For 16 crystals of space group Pm, the table gives the volume per atom and density as PET-MAD-S 1.6+D3(BJ) calculations in UPET yield them. The formula alone determines the mean atomic mass, so this column is not a calculated result.

```
crystal      mean atomic mass (u)  volume per atom (Å³)  density (g/cm³)
Bi4Te3Se2S                    141                 31.26             7.48
CdGeI4                        115                 35.62             5.38
Sb4Se3SI4                     105                 31.47             5.56
Hf2Se3S                       104                 24.55             7.06
W4Se5S3                       102                 19.68             8.62
In2Sb2SeS                      97                 31.39             5.15
CdHg3O4                        97                 15.17            10.65
Cd4TeSeS2                      90                 27.99             5.34
GaInSe2                        86                 26.68             5.33
In6SbAsP4                      84                 27.12             5.15
MoSeS                          69                 19.31             5.93
AlGa3SbAs2P                    67                 23.18             4.82
ZnSnO2                         54                 16.34             5.49
Zn8SeS7                        52                 19.68             4.36
Mg3ZnSeS3                      39                 22.41             2.90
Mg3Zn2CdO6                     34                 12.35             4.62
```

At the top of the range in density stands CdHg3O4 with 10.65 g/cm³. At the bottom stands Mg3ZnSeS3 with 2.90 g/cm³. As a rule, the crystals with the higher density also show the higher mean atomic mass. CdHg3O4 and CdGeI4 run against this trend: CdHg3O4 has the higher density (10.65 g/cm³ against 5.38 g/cm³), yet its mean atomic mass is lower, 97 u against 115 u. Although its atoms are heavier, CdGeI4 is less dense than CdHg3O4. The reason is the volume per atom, which is 35.62 Å³ for CdGeI4 and 15.17 Å³ for CdHg3O4. A further exception involves MoSeS and In2Sb2SeS. The density of MoSeS is higher than that of In2Sb2SeS (5.93 g/cm³ versus 5.15 g/cm³), but the mean atomic mass of MoSeS, at 69 u, is lower than the 97 u of In2Sb2SeS. In2Sb2SeS has heavier atoms than MoSeS and is still the less dense crystal. Each atom occupies 31.39 Å³ on average, compared with 19.31 Å³, and this accounts for the difference. For Sb4Se3SI4 the density is 5.56 g/cm³ and for ZnSnO2 it is 5.49 g/cm³, almost the same, but the mean atomic mass reaches 105 u and 54 u respectively. The 4 crystals that contain zinc have a mean density of 4.34 g/cm³, the others one of 6.37 g/cm³.

The calculations say nothing about whether each of these crystals can be made, and some remain purely on paper.